Computed ionisation energy, electron affinity and minimum direct gap for films with (010) faces

Using VASP 6.6.1 with LDA, the ionisation energy, electron affinity and minimum direct gap were computed for 11 films with (010) faces. The table below summarises the results. The structures used here had previously been relaxed with PBEsol.

| crystal | crystal structure | film | ionisation energy (eV) | electron affinity (eV) | minimum direct gap (eV) |
|---|---|---|---|---|---|
| ScAlCu2O4(010) | C2/m | 7.6 Å | 4.71 | 2.7 | 2.01 |
| Ge3TeSeS(010) | Cm | 5.9 Å | 4.99 | 4.5 | 0.75 |
| Sb4Te3Se3(010) | C2/m | 8.3 Å | 5.11 | 4.3 | 0.88 |
| Si2GeC(010) | Cm | 6.8 Å | 5.21 | 4.9 | 0.43 |
| Cu2GeS3(010) | Cc | 16.7 Å | 5.29 | 4.9 | 0.41 |
| Cd5Te4Se(010) | R3m | 9.1 Å | 5.52 | 4.2 | 1.29 |
| Na2SO4(010) | Fddd | 12.2 Å | 6.75 | 2.5 | 4.28 |
| HfSiO4(010) | Cmmm | 9.8 Å | 7.12 | 6.2 | 0.96 |
| LaTaO4(010) | C2/c | 17.1 Å | 7.19 | 3.5 | 3.68 |
| ZrHfO4(010) | Pc | 15.7 Å | 7.61 | 4.0 | 3.62 |
| Li2TaNbO6(010) | Amm2 | 13.1 Å | 8.00 | 4.7 | 3.33 |

- The electron affinity and the minimum direct gap generally moved in opposite directions: a larger electron affinity mostly went with a smaller minimum direct gap.
- Compared with Ge3TeSeS(010), HfSiO4(010) had a larger electron affinity, 6.2 eV against 4.5 eV, and yet a larger minimum direct gap, 0.96 eV against 0.75 eV, contrary to the tendency.
- Splitting the table gave a mean minimum direct gap of 2.98 eV for the 6 crystals that contain oxygen and of 0.75 eV for the others.